**Density of states near the Fermi level, density and lattice parameter b for a set of crystals of space group Pmmm that contain niobium**

The table below lists the density of states near the Fermi level, density and lattice parameter b of 8 crystals of space group Pmmm that contain niobium, calculated with LDA in GPAW 26.7.0.

```
crystal      DOS within 0.2 eV of the Fermi level (states/eV per atom)  density (g/cm³)  b (Å)
TiTaNb2                                                          1.581            10.30   4.55
TaNbW2                                                           0.624            16.57   4.49
Ti3NbSi2Ge2                                                      0.609             6.13   4.45
Ti3NbSi4                                                         0.567             5.12   4.26
TiNbGa2                                                          0.505             7.68   3.92
NbCoIrRu                                                         0.839            13.97   3.74
TiNbSi2                                                          0.577             5.63   3.74
NbCoNiIr                                                         0.791            13.42   3.65
```

Within this table, lattice parameter b cannot be predicted from density of states near the Fermi level in any evident way. In terms of lattice parameter b, TiTaNb2 comes out on top with 4.55 Å, and NbCoNiIr at the bottom with 3.65 Å.

Calculations of this type do not establish that the crystals can be made, and a number of them exist only on paper.